## Computed band gap, electron affinity and surface energy: films that contain tellurium

VASP calculations with PBEsol give the band gap, electron affinity and surface energy listed here for 8 films that contain tellurium.

```
crystal	crystal structure	film	band gap (eV)	electron affinity (eV)	surface energy (J/m²)
Mg5TeS4(11-20)	R-3m	3.8 Å	1.81	3.367	0.6
GeSn2Te2S(11-20)	P3m1	4.2 Å	0.99	3.802	0.2
GeSnTe2(010)	Cm	4.3 Å	0.47	3.948	0.3
Zn3Te2Se(11-20)	P3m1	6.3 Å	1.59	3.764	0.3
Mg3Te2S(11-20)	P-3m1	4.0 Å	1.68	3.423	0.4
Cs2Te(110)	Pnma	9.7 Å	1.64	1.450	0.2
MgHgTeSe(11-20)	P3m1	4.4 Å	2.06	3.761	0.2
MnZnTe2(11-20)	R3m	8.7 Å	0.19	4.526	0.3
```

Electron affinity ranges from 1.450 eV for Cs2Te(110) to 4.526 eV for MnZnTe2(11-20). A smaller electron affinity is mostly found in crystals whose band gap is larger. The trend fails for MgHgTeSe(11-20) against Cs2Te(110). Band gap: 2.06 eV and 1.64 eV. Electron affinity: 3.761 eV and 1.450 eV. So MgHgTeSe(11-20) has the larger band gap, yet its electron affinity is larger.